## Calculated volume per atom, minimum direct gap and density of crystals that contain fluorine

This table gives volume per atom, minimum direct gap and density for 10 crystals that contain fluorine. Calculations done in the unnamed code at the rVV10 level. Whether each of these crystals can be made is open. These calculations don't answer it, and some crystals exist only on paper.

```
crystal	structure	volume per atom (Å³)	minimum direct gap (eV)	density (g/cm³)
CsLiZnF4	P4/mmm	16.44	4.807	4.06
CsCaLiF4	P4/mmm	19.89	4.084	3.05
PaRbF6	Cmme	19.13	3.921	4.67
C5F4	P2_1/c	11.99	2.900	2.09
C11F7	C2/m	12.16	2.171	2.01
H11C23S2O2F5	P-1	10.51	1.575	1.76
AsH2C8SF3	P-1	12.55	1.325	2.31
InF	rock salt	21.08	0.958	5.27
CuF2	Pbca	11.24	0.953	5.00
H3C8NOF2	P2_1/c	10.09	0.927	1.83
```

Crystals with a larger volume per atom mostly have a higher density too. Not without exceptions. CsCaLiF4 and CuF2 go against this. Volume per atom: 19.89 Å³ for CsCaLiF4, 11.24 Å³ for CuF2. Density: 3.05 g/cm³ for CsCaLiF4, 5.00 g/cm³ for CuF2. So CsCaLiF4 has the larger volume per atom but the lower density.

For density we take the mean atomic mass and divide it by the volume per atom. In u and Å³, the factor 1.6605 converts this to g/cm³. Of these crystals, 5 contain carbon. Their volumes per atom average 11.46 Å³, against 17.56 Å³ for the others. For volume per atom, InF is at the top with 21.08 Å³ and H3C8NOF2 at the bottom with 10.09 Å³.